**Maximum zone-centre phonon frequency without LO shift, lattice parameter c, mean nearest-neighbour distance and minimum optical phonon frequency calculated for crystals of the NiAs type that contain antimony**

This table records the calculated maximum zone-centre phonon frequency without LO shift, lattice parameter c, mean nearest-neighbour distance and minimum optical phonon frequency for 6 crystals of the NiAs type that contain antimony. All calculations were done with PET-OMat-S in UPET.

| crystal | max. phonon at Γ, no LO shift (cm⁻¹) | c (Å) | mean nearest-neighbour distance (Å) | min. optical phonon at Γ (cm⁻¹) |
|---|---|---|---|---|
| TiSb | 236.9 | 6.061 | 2.823 | 137 |
| CrSb | 247.8 | 5.932 | 2.743 | 131 |
| TaSb | 168.6 | 5.852 | 2.872 | 111 |
| PdSb | 180.2 | 5.715 | 2.778 | 78 |
| MnSb | 227.4 | 5.481 | 2.743 | 113 |
| NiSb | 254.9 | 5.157 | 2.601 | 129 |

- On the whole, the minimum optical phonon frequency was higher where the maximum zone-centre phonon frequency without LO shift was higher, although the tendency was not strict.
- Comparing NiSb with TiSb went against the tendency: the maximum zone-centre phonon frequency without LO shift of NiSb was higher (254.9 cm⁻¹ against 236.9 cm⁻¹), yet its minimum optical phonon frequency was lower (129 cm⁻¹ against 137 cm⁻¹).
- The highest minimum optical phonon frequency in the table was found for TiSb (137 cm⁻¹), the lowest minimum optical phonon frequency for PdSb (78 cm⁻¹).